Density of states near the Fermi level and work function in films with (100) faces

This table covers 9 films with (100) faces. Its columns hold the density of states near the Fermi level and work function, which we obtain from PBE calculations in GPAW 26.7.0. The structures come from an earlier relaxation with LDA.

```
crystal,crystal structure,film,DOS within 0.2 eV of the Fermi level (states/eV per atom),work function (eV)
ZrTiN(100),Pmn2_1,6.3 Å,0.997,3.03
WMo(100),Cmmm,9.4 Å,0.990,4.03
ZrVSi2(100),Pmn2_1,3.7 Å,0.841,3.99
YAg2(100),I4/mmm,7.3 Å,0.667,3.39
Pt2SiGe(100),Pmn2_1,3.6 Å,0.495,4.80
TiTaAl4(100),P2/m,12.1 Å,0.457,4.11
TiIrO4(100),Cmmm,12.7 Å,0.442,5.79
V5Se2O8(100),–,"11 Å, Se at the surface",0.438,4.86
WMoSi4(100),Cmmm,11.2 Å,0.406,4.22
```

The work function is largest for TiIrO4(100) and smallest for ZrTiN(100): 5.79 eV against 3.03 eV. On the whole, the crystals with the larger work function have the lower density of states near the Fermi level. The tendency fails for WMo(100) against YAg2(100): the work function of WMo(100) is larger (4.03 eV versus 3.39 eV), and still its density of states near the Fermi level is higher (0.990 states/eV per atom versus 0.667 states/eV per atom). A similar work function does not guarantee a similar density of states near the Fermi level: WMo(100) and TiTaAl4(100) give 4.03 eV and 4.11 eV, but 0.990 states/eV per atom and 0.457 states/eV per atom.